Each row of the table is one of 17 films with (11-20) faces that contain nitrogen, and the columns give its mean nearest-neighbour distance, work function and density of states near the Fermi level. The numbers were calculated in Quantum ESPRESSO 7.5 with PBEsol.

| crystal | crystal structure | film | mean nearest-neighbour distance (Å) | work function (eV) | DOS within 0.2 eV of the Fermi level (states/eV per atom) |
|---|---|---|---|---|---|
| MoN(11-20) | WC type | 10.0 Å | 2.12 | 4.35 | 0.548 |
| W3P2N(11-20) | – | 10 Å, N at the surface | 2.27 | 4.30 | 0.780 |
| VMoN2(11-20) | P-6m2 | 7.1 Å | 1.99 | 4.30 | 0.608 |
| MgReN2(11-20) | P6_3/mmc | 4.3 Å | 1.92 | 4.21 | 0.588 |
| In2SbN(11-20) | R3m | 7.8 Å | 2.31 | 4.21 | 0.156 |
| Ta2CN(11-20) | P3m1 | 6.5 Å | 1.99 | 4.03 | 0.431 |
| TaMoCN(11-20) | P-6m2 | 7.3 Å | 2.07 | 3.99 | 0.507 |
| TiN(11-20) | WC type | 5.7 Å | 1.98 | 3.96 | 0.641 |
| NbN(11-20) | NiAs type | 5.9 Å | 2.06 | 3.93 | 0.697 |
| HfTiN2(11-20) | P-6m2 | 7.6 Å | 2.06 | 3.92 | 0.616 |
| TiAlN2(11-20) | R-3m | 8.7 Å | 1.99 | 3.91 | 0.436 |
| ZrMoN2(11-20) | P-6m2 | 4.4 Å | 2.08 | 3.67 | 0.764 |
| Zr2Ti2C3N(11-20) | R-3m | 7.9 Å | 2.13 | 3.57 | 0.301 |
| ScTaN2(11-20) | P6_3/mmc | 4.6 Å | 2.02 | 3.44 | 0.564 |
| Ti2AlN(11-20) | P6_3/mmc | 7.4 Å | 2.19 | 3.38 | 0.642 |
| ZrWN2(11-20) | P-6m2 | 5.5 Å | 2.10 | 3.20 | 0.214 |
| Ca2N(11-20) | R-3m | 3.6 Å | 2.18 | 2.06 | 0.397 |

We see no clear connection between the mean nearest-neighbour distance and the work function of these crystals.